Volume per atom and Fermi velocity computed for crystals that contain ruthenium

What follows are calculated volume per atom and Fermi velocity for 6 crystals that contain ruthenium. I did the calculations in Quantum ESPRESSO 7.5 at the PW91 level. I added the mean atomic mass for comparison, but it comes straight from the formula rather than from the calculations.

```
crystal  structure  volume per atom (Å³)  mean Fermi velocity (×10⁵ m/s)  mean atomic mass (u)
RuSi2     fluorite                 15.30                             5.3                  52.4
ScRu     CsCl type                 16.51                             5.3                  73.0
Ru2N          R-3m                 11.19                             4.3                  72.0
InRu     CsCl type                 16.84                             3.7                 107.9
HfRuN         P3m1                 13.58                             3.5                  97.9
LaRu2       P6/mmm                 22.86                             3.2                 113.7
```

I see a general trend: a higher Fermi velocity usually comes with a lower mean atomic mass. ScRu and Ru2N don't fit the trend. Although ScRu has the higher Fermi velocity (5.3 ×10⁵ m/s versus 4.3 ×10⁵ m/s), its mean atomic mass is higher: 73.0 u against 72.0 u. I would expect the measured densities to be a bit higher, since PW91 usually gives slightly larger volumes.